Calculations with PBEsol, carried out in VASP, provide the work function, surface energy and mean nearest-neighbour distance of the 19 films with (010) faces listed in the table below.

| crystal | crystal structure | film | work function (eV) | surface energy (J/m²) | mean nearest-neighbour distance (Å) |
|---|---|---|---|---|---|
| TiPdSi2(010) | P2_1/m | 7.0 Å | 4.5 | 1.58 | 2.4143 |
| VMnB2(010) | Amm2 | 9.0 Å | 4.7 | 4.43 | 1.9452 |
| ZrNi(010) | Cmcm | 19.7 Å | 3.7 | 1.76 | 2.6110 |
| Al3Ir(010) | C2/m | 4.4 Å | 4.6 | 1.82 | 2.6031 |
| HfTi2CN2(010) | Imm2 | 6.5 Å | 3.1 | 1.66 | 2.0995 |
| Ta3CN2(010) | Imm2 | 4.5 Å | 4.7 | 3.83 | 2.0057 |
| HfIn(010) | Pnma | 8.2 Å | 4.3 | 1.55 | 2.8738 |
| TiIrSi2(010) | Pmc2_1 | 9.3 Å | 4.8 | 1.84 | 2.3872 |
| ZrTe(010) | Pnma | 5.6 Å | 3.8 | 1.12 | 2.8063 |
| W6C5(010) | C2/m | 9.1 Å | 4.8 | 3.06 | 2.1057 |
| IrRuGe2(010) | Pmn2_1 | 5.9 Å | 5.0 | 2.48 | 2.4911 |
| Sb2Te3(010) | Immm | 6.2 Å | 4.1 | 0.24 | 2.8686 |
| MgCd3S4(010) | P2_1/m | 9.5 Å | 5.0 | 0.81 | 2.5770 |
| Zr3Hf3SiC2N3(010) | Cm | 5.0 Å | 3.3 | 3.36 | 2.1452 |
| GaNi2As(010) | Pmc2_1 | 5.7 Å | 4.7 | 1.57 | 2.2837 |
| TiAl4W(010) | Amm2 | 7.6 Å | 4.4 | 1.91 | 2.6701 |
| NiRuGe2(010) | Pmn2_1 | 16.8 Å | 4.6 | 2.54 | 2.3941 |
| SiGeSn2(010) | Fmm2 | 7.9 Å | 4.3 | 0.54 | 2.5939 |
| ZrMo2N3(010) | Cmc2_1 | 7.5 Å | 4.1 | 1.97 | 2.1202 |

Among these crystals, the surface energy is highest for VMnB2(010) (4.43 J/m²) and lowest for Sb2Te3(010) (0.24 J/m²). In most cases, a larger mean nearest-neighbour distance is accompanied by a lower surface energy. The tendency does not hold for IrRuGe2(010) and HfTi2CN2(010). The mean nearest-neighbour distance is 2.4911 Å for IrRuGe2(010) and 2.0995 Å for HfTi2CN2(010), but the surface energy of IrRuGe2(010), 2.48 J/m², is higher than the 1.66 J/m² of HfTi2CN2(010). The 4 crystals that contain carbon have a mean surface energy of 2.98 J/m², against 1.74 J/m² for the remaining crystals.